Covered here: 10 films that contain strontium, each with its ionisation energy, band gap and electron affinity as calculated by r2SCAN in VASP 6.6.1. Relaxation of the structures had been done with PBEsol ahead of these runs.

```
crystal           crystal structure                    film  ionisation energy (eV)  band gap (eV)  electron affinity (eV)
SrAl2Si2(11-20)               P-3m1                  10.4 Å                     3.7            0.3                     3.4
SrCd2SbAs(11-20)                  –  9 Å, As at the surface                     3.9            0.9                     3.0
SrCd2Sb2(11-20)               P-3m1                   9.4 Å                     4.1            1.0                     3.1
SrCuSb(11-20)              P6_3/mmc                   4.5 Å                     3.9            1.3                     2.6
SrZn2SbAs(11-20)               P3m1                   4.3 Å                     4.4            1.7                     2.7
SrCa4S5(11-20)                 R-3m                   6.1 Å                     4.1            1.9                     2.2
BaSrTiO4(100)                  I4mm                   9.8 Å                     3.9            2.1                     1.8
Sr2ZnWO6(010)                P2_1/c                   5.6 Å                     5.4            3.5                     1.9
SrZrO3(100)                    Pnma                   8.7 Å                     6.1            4.1                     2.0
BaSrCl4(101)                 P4/mmm                  12.3 Å                     7.4            5.8                     1.6
```

As a rule, though not always, the entries with a larger band gap show a smaller electron affinity. Consider SrZrO3(100) and BaSrTiO4(100). Although the band gap of SrZrO3(100) is larger (4.1 eV against 2.1 eV), its electron affinity is larger: 2.0 eV against 1.8 eV.

Mean band gap: 1.2 eV for the 4 crystals that contain antimony, 2.9 eV for the others. BaSrCl4(101) has the largest band gap in the table, at 5.8 eV, and SrAl2Si2(11-20) the smallest, at 0.3 eV.